**Density of states near the Fermi level and formation energy of crystals that contain titanium**

The density of states near the Fermi level and formation energy shown for these 7 crystals that contain titanium come from PBEsol calculations run in VASP. The column of mean atomic mass is taken from the formula of each crystal.

```
crystal      structure  mean atomic mass (u)  DOS within 0.2 eV of the Fermi level (states/eV per atom)  formation energy (eV/atom)
TiFe3O6             R3                    31                                                      0.560                       −1.78
Ti3Zn5          P4/mmm                    59                                                      0.799                       −0.20
CaTiPbBiO6       F-43m                    60                                                      0.198                       −1.99
TiMoSnC           Pmm2                    69                                                      1.109                        0.75
TiRuGe          P4/nmm                    74                                                      0.448                       −0.56
Ti2Pt2Si3Ge         Pm                    80                                                      0.615                       −0.60
TiCo2W          P4/mmm                    87                                                      1.002                       −0.15
```

As a rule, the formation energy is higher where the density of states near the Fermi level is higher, with some exceptions. TiFe3O6 has a higher density of states near the Fermi level than TiRuGe (0.560 states/eV per atom against 0.448 states/eV per atom). Its formation energy, at −1.78 eV/atom, is nevertheless lower than the −0.56 eV/atom of TiRuGe. TiMoSnC has the highest density of states near the Fermi level in the table (1.109 states/eV per atom). The lowest belongs to CaTiPbBiO6 (0.198 states/eV per atom).